For 13 crystals that contain beryllium, density, formation energy, effective electron mass and band gap were computed using r2SCAN in VASP 6.6.1, and the results are collected below.

\begin{tabular}{lrrrr}
\hline
crystal & density (g/cm³) & formation energy (eV/atom) & electron mass (mₑ) & band gap (eV) \\
\hline
BeAl2C2 (P-3m1) & 2.934 & 0.117 & 0.364 & 1.354 \\
ZnBeSi2As4 (I-42m) & 4.443 & -0.263 & 0.171 & 0.787 \\
La2BeSb2Te (P-6m2) & 4.670 & -0.828 & 0.572 & 0.917 \\
ZnBeHgTe3 (Cm) & 6.405 & -0.387 & 0.116 & 1.347 \\
MgBe3O4 (I-42m) & 3.010 & -2.888 & 0.477 & 6.681 \\
ZnBeSn2As4 (I-4) & 5.345 & -0.257 & 0.065 & 0.788 \\
BeSiN2 (Pca2\_1) & 3.153 & -1.329 & 0.505 & 5.313 \\
Be2Cd3Te5 (R3m) & 5.481 & -0.435 & 0.143 & 1.542 \\
CsNaBeF4 (P6\_3) & 3.212 & -3.271 & 0.582 & 7.131 \\
Be5HgTe6 (Cm) & 5.707 & -0.391 & 0.359 & 1.897 \\
Be4CdSe2S3 (R3m) & 3.808 & -0.940 & 0.504 & 2.539 \\
BeO (P4\_2/mnm) & 2.908 & -2.998 & 0.575 & 8.051 \\
Be2Hg2SeS3 (P3m1) & 5.989 & -0.516 & 0.151 & 0.784 \\
\hline
\end{tabular}

The effective electron mass mostly runs against the formation energy here, with some exceptions. Not every pair fits. BeAl2C2 has 0.117 eV/atom for the formation energy and Be2Cd3Te5 has −0.435 eV/atom, but the effective electron mass of BeAl2C2 (0.364 mₑ) is larger than that of Be2Cd3Te5 (0.143 mₑ). With formation energies of −0.387 eV/atom and −0.391 eV/atom, ZnBeHgTe3 and Be5HgTe6 are close, but their effective electron masses of 0.116 mₑ and 0.359 mₑ are not. The 3 crystals that contain zinc have a mean effective electron mass of 0.117 mₑ. The others average 0.423 mₑ.